Here 6 crystals of space group P-6m2 that contain germanium are set out with their Fermi velocity, minimum optical phonon frequency and density. None of these figures is measured: each was computed with r2SCAN in the unnamed code.

```
crystal	mean Fermi velocity (×10⁵ m/s)	min. optical phonon at Γ (cm⁻¹)	density (g/cm³)
EuAlGe	2.5	64.6	5.93
Mo2GeC	4.6	182.2	8.88
VRuGe	4.3	82.3	8.91
NbRuGe	6.0	118.0	9.61
RuMoGe	5.4	102.3	10.30
TaRuGe	6.2	115.4	12.87
```

As a general tendency, where the Fermi velocity is higher, the density is higher too. Compare Mo2GeC with VRuGe: Mo2GeC has the higher Fermi velocity, 4.6 ×10⁵ m/s as against 4.3 ×10⁵ m/s, and yet its density (8.88 g/cm³) is lower than that of VRuGe (8.91 g/cm³). The series VRuGe 8.91 g/cm³, NbRuGe 9.61 g/cm³, TaRuGe 12.87 g/cm³ shows the density growing steadily as one element is replaced by the next one down its group.